## Table of band gap and mean nearest-neighbour distance for crystals that contain gallium

The workflow computed band gap and mean nearest-neighbour distance for 21 crystals that contain gallium. It used PBE+D3(BJ) as the method and GPAW 26.7.0 as the program. The results are collected in the following table. The mean atomic mass is fixed by the composition. The calculations play no part in it.

| crystal | structure | band gap (eV) | mean atomic mass (u) | mean nearest-neighbour distance (Å) |
|---|---|---|---|---|
| GaIn3S4 | Cm | 0.826 | 67.80 | 2.46 |
| Ta2GaBiSe8 | P2 | 0.000 | 106.03 | 2.55 |
| Al2Ga3As2P3 | Cm | 1.504 | 50.59 | 2.38 |
| AlGa3Sb4 | P3m1 | 0.168 | 90.40 | 2.65 |
| GaN | WC type | 0.000 | 41.87 | 2.17 |
| AlGaIn2Te2Se2 | Pm | 0.260 | 92.44 | 2.58 |
| AlGaIn2P4 | Pm | 1.306 | 56.28 | 2.41 |
| GaAuSeS | P-6m2 | 0.000 | 94.43 | 2.44 |
| Ga4Te3Se3 | P2/m | 0.000 | 89.86 | 2.61 |
| Al2Ga3As4P | Cm | 1.228 | 59.38 | 2.42 |
| Al3GaIn4Se4S4 | Pm | 1.074 | 65.88 | 2.48 |
| Ga2O3 | R-3c | 2.371 | 37.49 | 1.97 |
| LuGaIn2 | P4/mmm | 0.000 | 118.58 | 3.09 |
| GaInS2 | R3m | 0.946 | 62.17 | 2.45 |
| AlGa3P4 | Pmm2 | 1.649 | 45.01 | 2.37 |
| Ga2InAs3 | I-4m2 | 0.000 | 79.84 | 2.51 |
| Ga2HgTe4 | I-4 | 0.811 | 121.49 | 2.67 |
| GaAgSeS | P3m1 | 0.000 | 72.16 | 2.45 |
| GaS | zinc blende | 0.000 | 50.89 | 2.53 |
| GaInSeS | P6_3mc | 0.594 | 73.89 | 2.51 |
| NaGaSeS | P3m1 | 0.000 | 50.94 | 2.54 |

For LuGaIn2, the mean nearest-neighbour distance is 3.09 Å. No other crystal in the table reaches this value. At the other end, Ga2O3 has the smallest mean nearest-neighbour distance, 1.97 Å. Crystals with a higher mean atomic mass mostly have a larger mean nearest-neighbour distance as well. GaAuSeS and NaGaSeS are an example of an exception. Although the mean atomic mass of GaAuSeS is higher, at 94.43 u against 50.94 u, its mean nearest-neighbour distance is smaller, at 2.44 Å against 2.54 Å.